Calculations with PBE in SIESTA gave the band gap and Debye temperature of the 10 crystals that contain lithium listed here.

```
crystal                band gap (eV)  elastic Debye temperature (K)
Li2ZnAl (F-43m)                0.000                         495.28
LiPb (CsCl type)               0.000                         154.50
Li3Cu (Cu3Au type)             0.000                         334.52
Li2LaGa (Heusler)              0.000                         271.89
LiMgSn (half-Heusler)          0.000                         228.30
Li2LaCd (Heusler)              0.000                         207.59
LiInSe2 (R-3m)                 0.842                         276.16
CsLiS (P6_3/mmc)               2.355                         241.46
Li2MoO4 (spinel)               3.750                         462.96
Li4IBr3 (Pm-3m)                4.750                         254.25
```

Of the crystals listed, Li2ZnAl had the highest Debye temperature, 495.28 K, and LiPb had the lowest Debye temperature, 154.50 K. No clear relation between the Debye temperature and the band gap appeared in this table.